Ionisation energy and electron affinity of films with (010) faces that contain sulfur: calculated values

For 9 films with (010) faces that contain sulfur, the ionisation energy and electron affinity were computed with r2SCAN+rVV10 in VASP, and the results appear in the table. Before these calculations, the crystal structures had been relaxed with PBEsol.

| crystal | crystal structure | film | ionisation energy (eV) | electron affinity (eV) |
|---|---|---|---|---|
| BaSnS2(010) | – | 12 Å, Ba at the surface | 3.89 | 1.78 |
| BaSrSn2S4(010) | – | 12 Å, Sr at the surface | 4.20 | 2.15 |
| BaCaSn2S4(010) | – | 12 Å, Ca at the surface | 4.52 | 2.43 |
| BaSn2PbS4(010) | – | 12 Å, Pb at the surface | 5.11 | 3.05 |
| Ge3TeSeS(010) | Cm | 5.9 Å | 4.87 | 4.22 |
| GaAgSeS(010) | Cc | 12.3 Å | 5.98 | 4.27 |
| Sc2S3(010) | C2/m | 21.9 Å | 5.68 | 4.30 |
| Cu2SnS3(010) | Cc | 5.7 Å | 5.05 | 4.96 |
| V2SO4(010) | – | 12 Å, S at the surface | 6.96 | 5.67 |

Broadly, the crystals with the larger electron affinities were also those with the higher ionisation energies. A counterexample came from Cu2SnS3(010) and GaAgSeS(010): with 4.96 eV the electron affinity of Cu2SnS3(010) was larger than the 4.27 eV of GaAgSeS(010), but its ionisation energy of 5.05 eV was lower than 5.98 eV. The mean electron affinity was 2.35 eV for the 4 crystals that contain barium and 4.68 eV for the remainder.